### Change in volume per atom, substitution energy and distance to the site's neighbours for a set of copper-doped crystals

The table below lists the change in volume per atom, substitution energy and distance to the site's neighbours of 9 copper-doped crystals, as calculated with LDA in CP2K 2026.2.

| crystal | crystal structure | defect | change in volume (%) | substitution energy (eV) | mean distance to neighbours (Å) |
|---|---|---|---|---|---|
| Ge6Te5S | P1 | Cu-doped, cell of 24 atoms | -3.1 | 0.516 | 2.8596 |
| Sb | R-3m | Cu-doped, cell of 32 atoms | -2.5 | 1.218 | 2.8466 |
| MgSc2Se4 | I4_1/amd | Cu-doped, cell of 28 atoms | -2.4 | 2.418 | 2.3976 |
| GeSb2Te2S2 | R3m | Cu-doped, cell of 28 atoms | -2.2 | 0.922 | 2.6812 |
| Sn2TeS | R-3m | Cu-doped, cell of 28 atoms | -1.8 | 0.981 | 2.7415 |
| AlAs | zinc blende | Cu-doped, cell of 32 atoms | -0.7 | 2.589 | 2.3572 |
| MoSe2 | P6_3/mmc | Cu-doped, cell of 24 atoms | 0.5 | 4.374 | 2.5027 |
| NiSi2 | fluorite | Cu-doped, cell of 24 atoms | 1.7 | 1.876 | 2.3677 |
| CoNi3Si8 | Pmmm | Cu-doped, cell of 24 atoms | 1.8 | 2.017 | 2.3599 |

The smallest change in volume per atom is obtained for Cu-doped Ge6Te5S, with -3.1 %, and the largest for Cu-doped CoNi3Si8, with 1.8 %. A larger change in volume per atom tends to go with a smaller distance to the site's neighbours in this table.

Cu-doped Sn2TeS and Cu-doped MgSc2Se4 run against this tendency. Although Cu-doped Sn2TeS has the larger change in volume per atom (-1.8 %, compared with -2.4 % for Cu-doped MgSc2Se4), its distance to the site's neighbours of 2.7415 Å is larger than the 2.3976 Å of Cu-doped MgSc2Se4. Similarly, the tendency is not reproduced in the comparison of Cu-doped NiSi2 with Cu-doped AlAs. Of the two, Cu-doped NiSi2 has the larger change in volume per atom (1.7 %, compared with -0.7 % for Cu-doped AlAs), while its distance to the site's neighbours (2.3677 Å) is larger than that of Cu-doped AlAs (2.3572 Å). Taken together, the 3 crystals that contain sulfur give a mean change in volume per atom of -2.4 %, the remaining ones a mean of -0.3 %. The energies listed apply to neutral defects, where atoms are exchanged with the pure elements.